# Point defects in crystals that contain zinc: change in volume per atom and distance to the site's neighbours

Below are the change in volume per atom and distance to the site's neighbours of 10 point defects in crystals that contain zinc. All values were calculated with PET-OMat-S using UPET.

| crystal | crystal structure | defect | change in volume (%) | mean distance to neighbours (Å) |
|---|---|---|---|---|
| ZnHgSeS | P3m1 | Cl-doped, cell of 36 atoms | 1.05 | 2.8311 |
| Zn2TeS | R3m | In-doped, cell of 28 atoms | 2.67 | 2.7988 |
| ZnFe2Ni3 | P4/mmm | 16.7% Pt | 4.60 | 2.6750 |
| Zn3HgSe2S2 | Pmm2 | Te-doped, cell of 32 atoms | 2.45 | 2.6288 |
| ZnS | zinc blende | 6.25% P | 0.64 | 2.2954 |
| MgZn4O5 | Cm | F-doped, cell of 30 atoms | 2.25 | 2.2104 |
| InGaZnO4 | R3m | W-doped, cell of 28 atoms | −0.01 | 2.1880 |
| ZnCdO2 | P3m1 | Fe-doped, cell of 36 atoms | 0.35 | 2.0679 |
| ScZnInO4 | Imma | Ga-doped, cell of 28 atoms | −1.39 | 2.0662 |
| MgZn3O4 | I-42m | Ni-doped, cell of 32 atoms | −0.16 | 1.9960 |

Where the change in volume per atom is larger, the distance to the site's neighbours tends to be larger too. One exception is ZnFe2Ni3 with 16.7% Pt: its change in volume per atom is larger than that of Cl-doped ZnHgSeS (4.60 % against 1.05 %), yet its distance to the site's neighbours is smaller (2.6750 Å against 2.8311 Å). With 2.8311 Å, Cl-doped ZnHgSeS has the largest distance to the site's neighbours listed, while Ni-doped MgZn3O4 has the smallest at 1.9960 Å.